The table lists the change in volume per atom, substitution energy and distance to the site's neighbours of 12 nitrogen-doped crystals, all calculated with MACE-MPA-0 in MACE.

| crystal | crystal structure | defect | change in volume (%) | substitution energy (eV) | mean distance to neighbours (Å) |
|---|---|---|---|---|---|
| NbSnS2 | P6_3/mmc | N-doped, cell of 32 atoms | −1.53 | 1.6 | 2.169 |
| OsS2 | Pa-3 | N-doped, cell of 48 atoms | −0.95 | 3.1 | 2.234 |
| TaSiC2 | P3m1 | N-doped, cell of 36 atoms | −0.78 | −1.1 | 2.086 |
| Zr3TaAl2C2 | P3m1 | N-doped, cell of 32 atoms | −0.76 | −1.6 | 2.272 |
| Ti4AlGaC2 | P-6m2 | N-doped, cell of 32 atoms | −0.64 | −1.8 | 2.095 |
| LaTi2BiO6 | R32 | N-doped, cell of 30 atoms | −0.11 | 1.7 | 2.011 |
| Ti3SiC2 | P6_3/mmc | N-doped, cell of 48 atoms | −0.11 | −1.8 | 2.130 |
| Ba2ScTaO6 | P4/mmm | N-doped, cell of 40 atoms | 0.16 | 4.4 | 1.889 |
| Ca4P2O | I4/mmm | N-doped, cell of 35 atoms | 0.24 | 4.1 | 2.274 |
| AlGaO3 | R3 | N-doped, cell of 40 atoms | 0.41 | 4.7 | 1.937 |
| LuScSi2O7 | C2 | N-doped, cell of 33 atoms | 0.57 | 4.9 | 1.682 |
| AlInCdO4 | Imma | N-doped, cell of 28 atoms | 0.73 | 4.5 | 2.096 |

The largest change in volume per atom belongs to N-doped AlInCdO4 (0.73 %) and the smallest to N-doped NbSnS2 (−1.53 %). Crystals with a higher substitution energy tend to have a larger change in volume per atom as well. One exception is N-doped OsS2, which has a higher substitution energy than N-doped Ti3SiC2 (3.1 eV against −1.8 eV) but a smaller change in volume per atom (−0.95 % against −0.11 %). The same departure appears when N-doped NbSnS2 is set against N-doped Ti4AlGaC2, since N-doped NbSnS2 has the higher substitution energy of the two (1.6 eV versus −1.8 eV) while its change in volume per atom is smaller, at −1.53 % as opposed to −0.64 %. Averaged over the 6 crystals that contain oxygen, the change in volume per atom comes to 0.33 %. For the remaining crystals the mean is −0.80 %.

All defects considered here are neutral, with energies given for atoms exchanged with the pure elements.